Crystals that contain aluminium: volume per atom and density

This section reports the volume per atom and density of 10 crystals that contain aluminium. The values were computed at the PBE level using VASP. The column of mean atomic masses is derived from the formula, not from the calculations.

| crystal | structure | volume per atom (Å³) | density (g/cm³) | mean atomic mass (u) |
|---|---|---|---|---|
| ScAlTlAs3 | P-6m2 | 23.4 | 5.916 | 83.5 |
| AlIn3Sb2N2 | P4mm | 22.0 | 6.061 | 80.4 |
| Al2W | P6_422 | 15.5 | 8.503 | 79.3 |
| Al3CoRu2 | P-3m1 | 13.0 | 7.298 | 57.0 |
| Al3Pd | Cmc2_1 | 16.5 | 4.708 | 46.8 |
| Al2Ga | antifluorite | 19.4 | 3.534 | 41.2 |
| Al5Cu3 | I4/mmm | 14.5 | 4.660 | 40.7 |
| GaAlN2 | Pna2_1 | 11.2 | 4.627 | 31.2 |
| NaAl2 | P6/mmm | 21.3 | 1.999 | 25.7 |
| ScAl7N8 | P3m1 | 11.1 | 3.240 | 21.6 |

The density ranges from 1.999 g/cm³ for NaAl2 to 8.503 g/cm³ for Al2W. In general, the mean atomic mass rises with the density, though not in every case. The tendency does not hold for Al2W and ScAlTlAs3: Al2W has the higher density, 8.503 g/cm³ against 5.916 g/cm³, but a lower mean atomic mass, 79.3 u against 83.5 u. The density of ScAlTlAs3 is lower than that of Al2W despite its heavier atoms. The explanation lies in the volume per atom. For ScAlTlAs3 it is 23.4 Å³, and for Al2W it is 15.5 Å³. Density is the mean atomic mass divided by this volume, so the larger volume of ScAlTlAs3 accounts for the difference.